Calculated volume per atom, shear modulus and bulk modulus for crystals that contain tellurium

This page collects 6 crystals that contain tellurium together with their volume per atom, shear modulus and bulk modulus, which we calculated with AM05 using VASP.

| crystal | volume per atom (Å³) | shear modulus (GPa) | bulk modulus (GPa) |
|---|---|---|---|
| HgTe (zinc blende) | 35.0 | 14 | 38.90 |
| CdHg3Te4 (P-43m) | 35.0 | 15 | 38.76 |
| Zn3CdTe4 (P-43m) | 29.7 | 21 | 44.80 |
| Zn3Te2Se (P3m1) | 26.3 | 25 | 51.31 |
| SnTe (rock salt) | 31.2 | 30 | 45.36 |
| Be4Te3O (P-43m) | 17.4 | 47 | 75.68 |

As a rule of thumb for this table, a larger volume per atom goes along with a lower bulk modulus, though not in every case. The tendency does not hold for SnTe and Zn3CdTe4. Although the volume per atom of SnTe is larger (31.2 Å³ against 29.7 Å³), its bulk modulus is higher than that of Zn3CdTe4 (45.36 GPa against 44.80 GPa).